We computed density of states near the Fermi level and Fermi velocity with PBEsol in Elk 10.4.9 for 9 crystals of the CsCl type, and the table gives the results. For the structures, we relied on a prior relaxation with LDA. The mean atomic mass simply comes from the formula and is not an output of the calculations.

| crystal | mean atomic mass (u) | DOS within 0.2 eV of the Fermi level (states/eV per atom) | mean Fermi velocity (×10⁵ m/s) |
|---|---|---|---|
| MnPt | 125.01 | 0.668 | 5.3 |
| CdAg | 110.14 | 0.244 | 14.7 |
| ZnAg | 86.62 | 0.235 | 14.2 |
| MnPd | 80.68 | 0.594 | 5.7 |
| MnMo | 75.44 | 1.407 | 3.5 |
| TiMo | 71.91 | 1.598 | 4.5 |
| MgAg | 66.09 | 0.272 | 12.8 |
| MnFe | 55.39 | 1.080 | 3.2 |
| MnAl | 40.96 | 1.000 | 2.8 |

As a rule, crystals with a higher Fermi velocity here have a lower density of states near the Fermi level, though not every pair follows it. The tendency does not hold for TiMo compared with MnAl. Although the Fermi velocity of TiMo is higher, at 4.5 ×10⁵ m/s against 2.8 ×10⁵ m/s, its density of states near the Fermi level of 1.598 states/eV per atom is higher than the 1.000 states/eV per atom of MnAl. For the density of states near the Fermi level, the extremes are TiMo (1.598 states/eV per atom) and ZnAg (0.235 states/eV per atom).